**Films that contain oxygen: maximum atomic spin moment and work function**

The table lists maximum atomic spin moment and work function for 7 films that contain oxygen, calculated with AM05 in SIESTA. The calculations used structures previously relaxed with PBE.

```
crystal       crystal structure                    film  max. spin moment of an atom (μB)  work function (eV)
V2O3(0001)                 R-3c                   7.2 Å                              2.00               2.785
V2SeO3(100)                   –  9 Å, Se at the surface                              1.41               5.099
V2SO3(100)                    –   9 Å, S at the surface                              1.36               5.653
VO2(100)                      –   9 Å, O at the surface                              1.33               5.526
TiVO4(100)                 Cmmm                  13.0 Å                              0.96               5.546
Cu3SO2(101)                   –   8 Å, S at the surface                              0.24               5.316
Cu3SeO2(101)                  –  8 Å, Se at the surface                              0.22               4.966
```

Across the table, the maximum atomic spin moment ranges from 0.22 μB for Cu3SeO2(101) to 2.00 μB for V2O3(0001). Sorting the entries by maximum atomic spin moment does not bring the work function into any clear order.